## Computed volume per atom and formation energy of selected crystals that contain titanium

This table lists the volume per atom and formation energy of 9 crystals that contain titanium, calculated with PET-OMat-S in UPET. The mean atomic mass is determined by the formula and is therefore independent of the method used.

\begin{tabular}{lrrr}
\hline
crystal & volume per atom (Å³) & formation energy (eV/atom) & mean atomic mass (u) \\
\hline
HfTiSi2 (Pmc2\_1) & 16.1 & -0.7702 & 71 \\
TiTaCo2Si2 (P2\_1/m) & 13.2 & -0.7644 & 67 \\
Ti3NbSi4Ge4 (C2) & 15.3 & -0.4686 & 53 \\
Ti3Ni4Si (Pm) & 13.0 & -0.4718 & 51 \\
ZrTi2VSi4 (Pmmm) & 15.2 & -0.4387 & 44 \\
ZrTiC2 (P4/mmm) & 11.7 & -0.8017 & 41 \\
Ti2NCl (P-6m2) & 12.6 & -1.1391 & 36 \\
Ti2AlC (R3m) & 14.0 & -0.7161 & 34 \\
TiVN2 (R-3m) & 9.2 & -1.3963 & 32 \\
\hline
\end{tabular}

- Across the table, the mean atomic mass mostly rises with the volume per atom, though not in every case.
- The tendency does not hold for ZrTi2VSi4 and TiTaCo2Si2. Although the volume per atom of ZrTi2VSi4 is larger (15.2 Å³ compared with 13.2 Å³), its mean atomic mass, 44 u, is lower than that of TiTaCo2Si2, 67 u.
- The volume per atom ranges from 9.2 Å³ for TiVN2 to 16.1 Å³ for HfTiSi2.